# Crystals that contain sulfur, calculated minimum direct gaps

Below are minimum direct gaps for 13 crystals that contain sulfur. These are calculated values, obtained with evGW0@r2SCAN in VASP 6.6.1. Structures were taken from an earlier relaxation with r2SCAN+D3(BJ). The atomic mass column is taken from the formula. It was not calculated.

| crystal | structure | minimum direct gap (eV) | mean atomic mass (u) |
|---|---|---|---|
| SO2 | Aea2 | 7.5 | 21.4 |
| CS2 | rutile | 5.9 | 25.4 |
| AlPS4 | I222 | 4.9 | 31.0 |
| InPS4 | I222 | 4.1 | 45.7 |
| H5C9SClO | P-1 | 3.2 | 11.6 |
| Hf3SeS5 | R3 | 2.7 | 86.1 |
| Sn3SeS5 | R3 | 2.6 | 66.2 |
| WS2 | R3m | 2.5 | 82.7 |
| Zr3SeS5 | R3 | 2.3 | 57.0 |
| Hf2Sn2SeS7 | P3m1 | 2.3 | 74.8 |
| AlIn7S8 | Cm | 2.1 | 68.0 |
| ZrHf4S10 | C2/m | 2.1 | 75.1 |
| Sn4TeS7 | P3m1 | 1.8 | 68.9 |

For SO2 the minimum direct gap is 7.5 eV, the largest value here. For Sn4TeS7 it is 1.8 eV, the smallest value. The minimum direct gap and the mean atomic mass tend to move in opposite directions in this table. Compare Hf3SeS5 with AlIn7S8. The minimum direct gap is 2.7 eV for Hf3SeS5 and 2.1 eV for AlIn7S8. The mean atomic mass is 86.1 u for Hf3SeS5 and 68.0 u for AlIn7S8, so Hf3SeS5 has the higher mean atomic mass despite its larger minimum direct gap.